Net spin moment per atom and mean nearest-neighbour distance of films with (100) faces

We calculated the net spin moment per atom and mean nearest-neighbour distance of 6 films with (100) faces with PBEsol, using GPAW 26.7.0, and the results are collected in the following table.

```
crystal          crystal structure                    film  net moment per atom (μB)  mean nearest-neighbour distance (Å)
Co2C(100)                     Pnnm                  10.8 Å                      0.23                                1.873
CoPdGe(100)                 P4/nmm                   7.1 Å                      0.27                                2.400
LaFeGe3(100)                  I4mm                   6.5 Å                      0.31                                2.501
InFe2Sb(100)                  P2_1                  10.0 Å                      1.09                                2.523
MnP(100)                         –   8 Å, P at the surface                      0.82                                2.262
MgMn2ZnGe2(100)                  –  8 Å, Zn at the surface                      0.77                                2.515
```

The largest mean nearest-neighbour distance in the table is that of InFe2Sb(100), at 2.523 Å, whereas Co2C(100), at 1.873 Å, has the smallest. There is a tendency for the mean nearest-neighbour distance to increase along with the net spin moment per atom: crystals with a larger net spin moment per atom mostly have a larger mean nearest-neighbour distance. Not all crystals follow this pattern. The net spin moment per atom is larger for MnP(100) (0.82 μB) than for LaFeGe3(100) (0.31 μB), whereas the mean nearest-neighbour distance of MnP(100) (2.262 Å) is smaller than that of LaFeGe3(100) (2.501 Å).